Calculated electron mean free path at 300 K and phonon-limited resistivity at 300 K of crystals that contain nickel

Below are 19 crystals that contain nickel. The electron mean free path at 300 K and phonon-limited resistivity at 300 K in the table come from r2SCAN calculations run in the unnamed plane-wave code. The mean atomic mass column needs no calculation, since it is fixed by the formula.

| crystal | structure | mean atomic mass (u) | electron mean free path at 300 K (nm) | resistivity from phonons at 300 K (μΩ cm) |
|---|---|---|---|---|
| Ti2NiMo | P4/mmm | 63 | 3.69 | 29.89 |
| NiRh2 | Immm | 88 | 4.36 | 12.81 |
| NiMo3 | Cu3Au type | 87 | 5.47 | 12.38 |
| ZrNi2Sn | P6_3/mmc | 82 | 5.86 | 34.67 |
| Ni3Sb | P6_3/mmc | 74 | 6.28 | 17.41 |
| In2Ni3Au | P6/mmm | 100 | 8.53 | 13.16 |
| Ni3Ge | P6_3/mmc | 62 | 9.92 | 13.32 |
| Sc3Al3Ga2Ni | P-62m | 46 | 10.35 | 30.33 |
| InNiCu2 | P4/mmm | 75 | 11.06 | 7.88 |
| NiB | Cmcm | 35 | 12.09 | 9.79 |
| TaAl3Ni2 | P4/mmm | 63 | 12.38 | 13.47 |
| InNiSb | half-Heusler | 98 | 13.29 | 11.68 |
| AlGaNi2 | P4/mmm | 54 | 13.56 | 7.55 |
| Al4CoNi2Ir | Pmmm | 60 | 13.61 | 11.65 |
| Al2NiAg | Heusler | 55 | 17.62 | 6.97 |
| InNiSn | half-Heusler | 97 | 17.87 | 6.24 |
| In3Ni2 | P-3m1 | 92 | 21.94 | 7.15 |
| Zn2Ni6C | Fm-3m | 55 | 30.68 | 14.01 |
| NiCu3 | I4/mmm | 62 | 36.67 | 2.33 |

ZrNi2Sn has the highest phonon-limited resistivity at 300 K in the table at 34.67 μΩ cm, and NiCu3 the lowest phonon-limited resistivity at 300 K at 2.33 μΩ cm. There is a tendency for the electron mean free path at 300 K to be shorter where the phonon-limited resistivity at 300 K is higher. Zn2Ni6C has a higher phonon-limited resistivity at 300 K than InNiCu2 (14.01 μΩ cm vs. 7.88 μΩ cm), yet the electron mean free path at 300 K of Zn2Ni6C is longer: 30.68 nm vs. 11.06 nm.